# Crystals of space group Cmmm: formation energy, volume per atom and density

The table below gives the formation energy, volume per atom and density for 8 crystals of space group Cmmm. All numbers come from LDA calculations run in VASP 6.6.1.

```
crystal    formation energy (eV/atom)  volume per atom (Å³)  density (g/cm³)
MnFeNiPt                       -0.044                 11.56            13.09
NbIr2RuO8                      -1.680                 10.75             9.09
Ta4Si3Ge                       -0.239                 15.44            11.84
V2WMoO8                        -2.563                 10.04             7.03
CuRu                            0.432                 12.51            10.92
Al4Ni3Ag                       -0.541                 12.39             6.57
NbV2WO8                        -2.715                 10.27             6.82
Ru3PbO8                        -1.361                 11.04             8.00
```

When the formation energy is higher, the density is usually higher too. Comparing Al4Ni3Ag and NbIr2RuO8 shows an exception. The formation energy is higher for Al4Ni3Ag (-0.541 eV/atom) than for NbIr2RuO8 (-1.680 eV/atom). The density, however, is lower for Al4Ni3Ag (6.57 g/cm³) than for NbIr2RuO8 (9.09 g/cm³). Among these crystals, the density is highest for MnFeNiPt, with 13.09 g/cm³. It is lowest for Al4Ni3Ag, with 6.57 g/cm³. A mean density of 7.74 g/cm³ is found for the 4 crystals that contain oxygen. The remaining crystals give a mean of 10.61 g/cm³. The calculated volumes come from LDA. They are usually slightly smaller than measured. The densities are therefore slightly high.